**Comparing crystals of four elements by Young's modulus, transverse speed of sound, volume per atom and longitudinal speed of sound**

Here are 7 crystals of four elements with their Young's modulus, transverse speed of sound, volume per atom and longitudinal speed of sound. Every value comes from a PBEsol calculation run in VASP 6.6.1.

| crystal | structure | Young's modulus (GPa) | transverse speed of sound (km/s) | volume per atom (Å³) | longitudinal speed of sound (km/s) |
|---|---|---|---|---|---|
| CsRbAg4I6 | Amm2 | 14.81 | 1.1 | 37.87 | 1.957 |
| Zn2HgTe2S | P3m1 | 49.51 | 1.7 | 27.09 | 3.454 |
| Na3Sc2InS6 | C2/m | 81.85 | 3.2 | 20.08 | 5.516 |
| Ga3InAs2N2 | P3m1 | 96.78 | 2.5 | 17.63 | 4.804 |
| ZrTiCo2As2 | P-4m2 | 236.07 | 3.5 | 15.12 | 6.312 |
| Na3P2NO6 | Imm2 | 25.96 | 2.1 | 14.74 | 4.015 |
| CdMoSiO6 | P312 | 143.02 | 3.1 | 11.22 | 6.229 |

CsRbAg4I6 has the largest volume per atom in the table, at 37.87 Å³, and CdMoSiO6 the smallest, at 11.22 Å³. There is a clear tendency here for a larger volume per atom to come with a lower longitudinal speed of sound. Na3Sc2InS6 and Na3P2NO6 go against this trend. Na3Sc2InS6 has the larger volume per atom (20.08 Å³ against 14.74 Å³), yet its longitudinal speed of sound is higher, at 5.516 km/s against 4.015 km/s. Not all of these crystals are necessarily real. Calculations of this kind do not show which ones can be made, and a few exist only on paper.